Calculations with r2SCAN+D4+SOC in the unnamed code give the density, volume per atom and band gap of 10 crystals of three elements. The table collects the results.

| crystal | structure | density (g/cm³) | volume per atom (Å³) | band gap (eV) |
|---|---|---|---|---|
| Zn2BiBr | R3m | 5.7 | 30.301 | 0.000 |
| Zn2AsBr | R3m | 4.7 | 25.017 | 0.000 |
| Zn2PCl | P3m1 | 3.7 | 22.084 | 0.000 |
| BiAsTe3 | C2/m | 6.8 | 32.347 | 0.000 |
| Zn2PBr | P3m1 | 4.3 | 23.505 | 0.241 |
| LuHO2 | Pmn2_1 | 8.0 | 10.772 | 4.799 |
| AlHO2 | Pmn2_1 | 3.6 | 6.992 | 6.962 |
| H9C14I | Pnma | 1.9 | 11.211 | 2.748 |
| SbAsTe3 | C2/m | 6.2 | 31.040 | 0.000 |
| CdH6C2 | P2_1/c | 2.6 | 10.136 | 4.132 |

Crystals with a larger band gap tend to have a smaller volume per atom. The rule is not strict. Not every pair follows this. Zn2PBr has a band gap of 0.241 eV, and Zn2PCl one of 0.000 eV. The volume per atom of Zn2PBr is larger, however, at 23.505 Å³ compared with 22.084 Å³. The mean band gap is 4.660 eV among the 4 crystals that contain hydrogen. It is 0.040 eV among all other entries.